# Elastic constant C12 and c-axis Drude plasma energy across crystals of two elements

For 10 crystals of two elements I calculated the elastic constant C12 and c-axis Drude plasma energy with r2SCAN, using the unnamed code, and collected the results below.

```
crystal  structure  C12 (GPa)  c-axis Drude plasma energy (eV)
Y2C           R-3m       49.4                            1.400
TaAl3       I4/mmm      102.9                            1.961
ZrTe     NiAs type       66.9                            2.792
WC         WC type      241.2                            3.065
Al3W2       I4/mmm      166.4                            3.635
NbMo2       I4/mmm      144.4                            6.738
WP         WC type      136.7                            6.749
NbC      NiAs type      179.8                            7.390
Re2W3         R-3m      247.8                            7.562
WN         WC type      196.3                            8.788
```

As a rule, though with exceptions, the c-axis Drude plasma energy is higher where the elastic constant C12 is higher. Compare WC and WP: WC has an elastic constant C12 of 241.2 GPa and WP one of 136.7 GPa, so WC has the higher elastic constant C12. Its c-axis Drude plasma energy is lower, though: 3.065 eV for WC, 6.749 eV for WP. Splitting the table: 5 crystals contain tungsten, and their mean elastic constant C12 is 197.7 GPa, against 108.7 GPa for the remaining ones.